Calculated outward shift of the neighbours and defect formation energy for point defects in crystals that contain aluminium

The values in the following table are the outward shift of the neighbours and defect formation energy of 16 point defects in crystals that contain aluminium. I obtained them from SevenNet-0 calculations carried out in SevenNet 0.13.0.

| crystal | crystal structure | defect | mean outward shift of neighbours (Å) | defect formation energy (eV) |
|---|---|---|---|---|
| AlGaO3 | R32 | Al-on-Ga antisite, cell of 40 atoms | −0.057 | −2.97 |
| ZrHfAl4C5 | R3m | Hf-on-Al antisite (site 2 of 4), cell of 33 atoms | 0.105 | −0.69 |
| Li2AlAuAs2 | R3m | Au-on-Al antisite, cell of 24 atoms | 0.079 | 0.21 |
| AlGa2P3 | I-4m2 | Ga-on-Al antisite, cell of 30 atoms | 0.014 | 0.46 |
| TaMnAl10 | P312 | Al vacancy (site 4 of 5), cell of 35 atoms | −0.025 | 0.79 |
| Al2SeS | – | Al vacancy (next to 1 Al and 3 Se), sheet, cell of 35 atoms | −0.638 | 1.64 |
| LaAlSi | I4_1md | La-on-Al antisite, cell of 30 atoms | 0.165 | 1.82 |
| Zr6Al2Fe | P-62m | Al vacancy, cell of 26 atoms | −0.058 | 1.87 |
| AlCu3 | Pmmn | Al vacancy, cell of 31 atoms | −0.037 | 1.89 |
| Al2Ga3As3P2 | R3m | Ga-on-P antisite (next to 4 Al), cell of 30 atoms | 0.125 | 2.22 |
| ZrAlB4 | Pmmm | Al-on-Zr antisite, cell of 24 atoms | −0.088 | 2.82 |
| Al4As3P | Amm2 | As vacancy (site 2 of 2), cell of 31 atoms | −0.412 | 3.37 |
| Lu2AlGaB8 | Amm2 | Lu vacancy, cell of 23 atoms | −0.031 | 3.59 |
| Sc8Al2GaInN12 | P-1 | N vacancy (site 6 of 6), cell of 23 atoms | 0.060 | 4.13 |
| AlGaIn2O6 | P-6m2 | O vacancy (next to 1 Ga and 3 In), cell of 39 atoms | 0.060 | 4.42 |
| Al2O3 | Pbcn | O vacancy (site 2 of 2), cell of 39 atoms | −0.082 | 7.61 |

The outward shift of the neighbours does not follow the defect formation energy in any clear way here. Each defect is neutral, and its energy is given for exchange of atoms with the pure elements.